Here we have 9 crystals of space group P3m1, and the table gives their Young's modulus and elastic constant C33 as we calculate them with PET-OMat-S in UPET 0.3.1. We don't compute the mean atomic mass. It follows directly from the chemical formula.

```
crystal      mean atomic mass (u)  Young's modulus (GPa)  C33 (GPa)
TiAlCu                         46                  83.93      220.1
In4B4As3PN4                    51                 169.31      292.6
Mg2Cd2TeS3                     62                  41.67       68.9
MgCd2SeS2                      65                  45.66       84.4
Mn2CdHgS4                      69                  46.31       89.0
Ga5InAs6                       76                  84.88      117.8
MgCd5Se4S2                     81                  43.12       77.5
Cd4TeSeS2                      90                  40.33       75.6
In2SbAs                       107                  52.27       88.8
```

In4B4As3PN4 has the highest Young's modulus in the table, 169.31 GPa, and Cd4TeSeS2 has the lowest, 40.33 GPa. The table shows a clear tendency. Crystals whose elastic constant C33 is higher mostly have a Young's modulus that is higher too. TiAlCu breaks this: its elastic constant C33 is 220.1 GPa against 117.8 GPa for Ga5InAs6, so it has the higher elastic constant C33, yet its Young's modulus of 83.93 GPa is lower than the 84.88 GPa of Ga5InAs6.